### Computed shear modulus and maximum zone-centre phonon frequency without LO shift of crystals of 5 elements

Below are the shear modulus and maximum zone-centre phonon frequency without LO shift of 9 crystals of 5 elements. These were computed, not measured. We used PET-OMat-S as run in UPET.

```
crystal	shear modulus (GPa)	max. phonon at Γ, no LO shift (cm⁻¹)
Mg2BeCd2HgS6 (Pm)	20	518.78
Mg3Zn3TeSe3S2 (P31m)	20	349.56
Sr2CaMgCu4Sb4 (C2/m)	24	209.55
Al3BSbAs2P (Amm2)	47	544.70
SrMnFeSbO6 (R3)	63	589.57
HfNbVIrO8 (Pmmm)	86	762.33
ZrTi2VSi6Ge2 (C2)	96	385.39
SrCaTaAlO6 (F-43m)	100	860.11
YSc8AlGa2N12 (C2/m)	131	641.63
```

Maximum zone-centre phonon frequency without LO shift and shear modulus tended to rise together. A higher maximum zone-centre phonon frequency without LO shift usually came with a higher shear modulus. The tendency failed for Al3BSbAs2P and ZrTi2VSi6Ge2. Al3BSbAs2P had a higher maximum zone-centre phonon frequency without LO shift (544.70 cm⁻¹ against 385.39 cm⁻¹). But its shear modulus of 47 GPa was lower than the 96 GPa of ZrTi2VSi6Ge2. Among the crystals that contain oxygen, 3 in all, the maximum zone-centre phonon frequency without LO shift averaged 737.34 cm⁻¹. The remaining crystals averaged 441.60 cm⁻¹. A calculation of this kind says nothing on whether a crystal can be made. Some of these are known only on paper.